## Volume per atom, maximum zone-centre phonon frequency without LO shift and formation energy of crystals that contain titanium

We calculated the volume per atom, maximum zone-centre phonon frequency without LO shift and formation energy of 14 crystals that contain titanium with SevenNet-l3i5, using SevenNet 0.13.0, and collect the values below.

| crystal | volume per atom (Å³) | max. phonon at Γ, no LO shift (cm⁻¹) | formation energy (eV/atom) |
|---|---|---|---|
| Ca2ZrTiO6 (Pmm2) | 14.04 | 736.47 | −3.11 |
| BaSrTiO4 (I4mm) | 14.94 | 529.28 | −3.00 |
| KScTi2O6 (P4/mmm) | 11.63 | 842.08 | −2.78 |
| Y3TiN4 (Pm-3m) | 13.61 | 465.37 | −1.54 |
| Cs2TiI3Br3 (R3m) | 42.03 | 217.35 | −1.45 |
| TiV4CN4 (P3m1) | 8.95 | 831.02 | −1.07 |
| HfTiCr2N4 (P2/m) | 9.53 | 535.37 | −1.02 |
| Ti2RuMo (P4/mmm) | 15.14 | 259.56 | −0.53 |
| TiAl (P4/mmm) | 16.22 | 314.88 | −0.45 |
| TiNbGe2 (R-3m) | 17.67 | 265.33 | −0.34 |
| Ti2NbCo8W (Pmm2) | 12.30 | 345.66 | −0.26 |
| TiAl5CoW (P4/mmm) | 14.64 | 383.36 | −0.24 |
| TiNbMo (I4mm) | 16.65 | 203.38 | −0.11 |
| TiNbCu2 (P2/m) | 14.65 | 236.82 | 0.03 |

Of all entries, TiNbCu2 has the highest formation energy, 0.03 eV/atom, and Ca2ZrTiO6 the lowest, −3.11 eV/atom. As the formation energy grows, the maximum zone-centre phonon frequency without LO shift tends to fall, though not in every case.

Compare TiAl5CoW and Cs2TiI3Br3: the formation energy is −0.24 eV/atom for TiAl5CoW and −1.45 eV/atom for Cs2TiI3Br3, while the maximum zone-centre phonon frequency without LO shift is 383.36 cm⁻¹ and 217.35 cm⁻¹. Against the tendency, the maximum zone-centre phonon frequency without LO shift of TiAl5CoW is higher. The mean formation energy is −2.96 eV/atom for the 3 crystals that contain oxygen and −0.63 eV/atom for the remaining ones.

These results say nothing about whether every crystal here can be made. Some of them exist only on paper.